**Point defects in crystals that contain oxygen: maximum atomic spin moment and maximum gap near the Fermi level**

Below are the maximum atomic spin moment and maximum gap near the Fermi level of 10 point defects in crystals that contain oxygen. Each value was computed with r2SCAN in the unnamed plane-wave code. Before these calculations, the structures had been relaxed with a different method, PBEsol.

```
crystal    crystal structure                                               defect  max. spin moment of an atom (μB)  max. gap near the Fermi level (eV)
Ba2LaNbO6               C2/m                           Sr-doped, cell of 40 atoms                              0.08                                3.57
HfTiO4                  P2_1                                             12.5% Nb                              0.17                                3.03
SrTiO3              P6_3/mmc           Sr vacancy (9-fold site), cell of 29 atoms                              0.30                                2.24
CsNbWO6                 Imma                          W vacancy, cell of 35 atoms                              0.70                                2.19
TaAlO4                  P2/c                         Ta vacancy, cell of 23 atoms                              0.77                                2.69
YNbO4                   P2/c                         Nb vacancy, cell of 23 atoms                              0.88                                1.91
GaCuW2O8                  P2     Cu-on-W antisite (6-fold site), cell of 24 atoms                              0.97                                1.23
TiNiO3                   R-3                         Ni vacancy, cell of 39 atoms                              1.52                                1.70
CaFeP2O7                 P-1                     O interstitial, cell of 45 atoms                              3.72                                0.73
ScFeO3                   R32  O vacancy (next to 2 Fe and 2 Sc), cell of 39 atoms                              3.78                                1.04
```

As a rule, a larger maximum atomic spin moment goes with a smaller maximum gap near the Fermi level, though not in every case. The Ta vacancy in TaAlO4 and the Sr vacancy in SrTiO3 run against this tendency. Although the maximum atomic spin moment of the Ta vacancy in TaAlO4 is larger, 0.77 μB as against 0.30 μB, its maximum gap near the Fermi level (2.69 eV) is larger than that of the Sr vacancy in SrTiO3 (2.24 eV). The maximum gap near the Fermi level is largest for Sr-doped Ba2LaNbO6 (3.57 eV) and smallest for the O interstitial in CaFeP2O7 (0.73 eV).